### Lattice parameter c and elastic constant C12 across crystals of space group P31m

Here are 15 crystals of space group P31m. Their lattice parameter c and elastic constant C12 were calculated with PET-OMat-S+D3(BJ) in UPET.

| crystal | c (Å) | C12 (GPa) |
|---|---|---|
| AlGa3In2N6 | 5.35 | 107.1 |
| Sc2Al3InN6 | 5.37 | 102.5 |
| In5BN6 | 5.44 | 113.8 |
| GaIn2B3P3N3 | 5.55 | 71.3 |
| ScIn5N6 | 5.69 | 102.5 |
| Sn3Se5S | 6.00 | 37.4 |
| MgZn3Be2Se6 | 6.37 | 50.6 |
| Zn6TeS5 | 6.37 | 53.9 |
| In6As5N | 6.86 | 46.6 |
| MgZn3Hg2Se6 | 6.88 | 41.9 |
| Cd6TeS5 | 6.89 | 47.0 |
| Hg6TeS5 | 6.97 | 44.7 |
| Cd6Te5Se | 7.48 | 35.5 |
| MgZn3Pb2Se6 | 7.53 | 27.0 |
| MgZn3Sn2Se6 | 7.68 | 28.1 |

At 113.8 GPa, the elastic constant C12 of In5BN6 is the highest here. The elastic constant C12 of MgZn3Pb2Se6, 27.0 GPa, is the lowest. The elastic constant C12 and the lattice parameter c tend to move in opposite directions: higher elastic constant C12, smaller lattice parameter c. An exception: Cd6TeS5 has a higher elastic constant C12 than Sn3Se5S (47.0 GPa, 37.4 GPa), and still its lattice parameter c is larger (6.89 Å, 6.00 Å). Down the group, the elastic constant C12 goes down step by step (Zn6TeS5 53.9 GPa, Cd6TeS5 47.0 GPa, Hg6TeS5 44.7 GPa). Mean elastic constant C12: 90.6 GPa for the 6 crystals that contain indium, 40.7 GPa for the others.